Calculations with optB86b-vdW in VASP gave the lattice parameter a, density and density of states near the Fermi level shown here. The table contains 13 crystals of the Cu3Au type. The mean atomic mass follows directly from the formula of each crystal.

| crystal | mean atomic mass (u) | a (Å) | density (g/cm³) | DOS within 0.2 eV of the Fermi level (states/eV per atom) |
|---|---|---|---|---|
| LuIn3 | 130 | 4.5622 | 9.08 | 0.41 |
| ScIn3 | 97 | 4.4920 | 7.13 | 0.52 |
| TaAg3 | 126 | 4.1245 | 11.94 | 1.83 |
| ScAl3 | 31 | 4.0906 | 3.05 | 0.32 |
| TaW3 | 183 | 4.0633 | 18.13 | 1.40 |
| LuPt3 | 190 | 4.0568 | 18.91 | 0.74 |
| ScIr3 | 155 | 3.9253 | 17.07 | 1.03 |
| FePt3 | 160 | 3.8868 | 18.13 | 1.19 |
| RhRu3 | 102 | 3.7910 | 12.38 | 0.98 |
| Cu3Pd | 74 | 3.6879 | 9.83 | 0.38 |
| Ni3Pt | 93 | 3.6279 | 12.91 | 1.65 |
| TaCo3 | 89 | 3.6086 | 12.64 | 0.95 |
| FeNi3 | 58 | 3.5120 | 8.89 | 0.79 |

A higher density tends to go with a higher mean atomic mass. The rule does not hold for every pair. Against the trend, the mean atomic mass of Ni3Pt is lower than that of LuIn3, at 93 u against 130 u. This holds although the density of Ni3Pt is higher, at 12.91 g/cm³ against 9.08 g/cm³. The less dense crystal is LuIn3, although its atoms are heavier than those of Ni3Pt. The reason is the volume per atom. It is 23.74 Å³ for LuIn3 and 11.94 Å³ for Ni3Pt. Split the table by whether the crystals contain platinum. The 3 that do have a mean density of 16.65 g/cm³. The others average 11.01 g/cm³.